## Crystals that contain titanium and their calculated Poisson's ratio, minimum optical phonon frequency and longitudinal speed of sound

In a series of UPET 0.3.1 calculations with PET-MAD-S 1.6, the Poisson's ratio, minimum optical phonon frequency and longitudinal speed of sound were determined for 12 crystals that contain titanium, and the table summarizes the outcome.

```
crystal	Poisson's ratio	min. optical phonon at Γ (cm⁻¹)	longitudinal speed of sound (km/s)
MgTiCu2Te4 (I-4)	0.398	49.8	3.6
Ti2AlPt (P3m1)	0.393	87.9	4.5
HfTiGe2 (P2_1/m)	0.278	81.5	4.7
Ti2Pt2SiGe (R3m)	0.320	82.9	5.2
HfTiPC (P3m1)	0.280	179.7	5.9
ZrTi2Ta2N5 (R3m)	0.285	92.9	6.4
TiWSi4 (Amm2)	0.252	140.3	6.4
HfTiAl4 (F-43m)	0.163	160.2	6.5
ZrTiSi2 (Pmn2_1)	0.220	154.2	7.1
ZrHfTi2N4 (R-3m)	0.241	104.0	7.2
TiNbCN (C2/m)	0.259	165.9	8.4
Ti8CN3 (P2/m)	0.245	131.2	8.6
```

Within the table, MgTiCu2Te4 has the highest Poisson's ratio, at 0.398, while HfTiAl4 has the lowest, at 0.163. As a rule, though not without exceptions, the crystals with a higher Poisson's ratio are those with a lower longitudinal speed of sound. An exception to the trend appears when TiNbCN is compared with HfTiAl4. The Poisson's ratio of TiNbCN, 0.259, is higher than that of HfTiAl4, 0.163, and still its longitudinal speed of sound is higher, 8.4 km/s against 6.5 km/s.